We calculated the ionisation energy, electron affinity and band gap of 10 films that contain arsenic with LAK. The runs were done in VASP 6.6.1. The table shows the results. The structures come from an earlier relaxation with LDA.

\begin{tabular}{lrrrrr}
\hline
crystal & crystal structure & film & ionisation energy (eV) & electron affinity (eV) & band gap (eV) \\
\hline
Al4As3N(10-10) & – & 14 Å, N at the surface & 4.9 & 3.210 & 1.7 \\
Al4SbAs3(10-10) & – & 14 Å, Sb at the surface & 4.5 & 3.483 & 1.1 \\
AlAs(10-10) & wurtzite & 13.8 Å & 5.6 & 3.603 & 2.0 \\
Al4As3P(10-10) & – & 14 Å, P at the surface & 5.8 & 3.636 & 2.2 \\
GaIn2As3(100) & I-4m2 & 8.3 Å & 5.1 & 3.778 & 1.3 \\
AlIn2As2P(010) & Cm & 8.3 Å & 5.5 & 3.808 & 1.7 \\
Al2InSb2As(100) & I-4m2 & 8.6 Å & 4.9 & 3.911 & 0.9 \\
Zn2Ge2BiAs3(110) & – & 8 Å, Bi at the surface & 4.4 & 4.152 & 0.3 \\
AlBAs2(11-20) & R3m & 12.8 Å & 5.0 & 4.407 & 0.5 \\
ZnGeAs2(110) & – & 8 Å, As at the surface & 5.1 & 4.521 & 0.6 \\
\hline
\end{tabular}

The electron affinity and the band gap tend to move in opposite directions. A larger electron affinity mostly goes with a smaller band gap. The tendency does not hold for Al4As3P(10-10) and Al4As3N(10-10). The electron affinity of Al4As3P(10-10) is larger (3.636 eV, against 3.210 eV for Al4As3N(10-10)). Its band gap is larger (2.2 eV, against 1.7 eV). Compare also AlIn2As2P(010) with Al4SbAs3(10-10). AlIn2As2P(010) has the larger electron affinity of the two (3.808 eV and 3.483 eV). Even so, the band gap of AlIn2As2P(010) is larger: 1.7 eV, against 1.1 eV for Al4SbAs3(10-10). Among the crystals, 7 contain aluminium. On average, their band gap is 1.4 eV. The remaining crystals average 0.7 eV.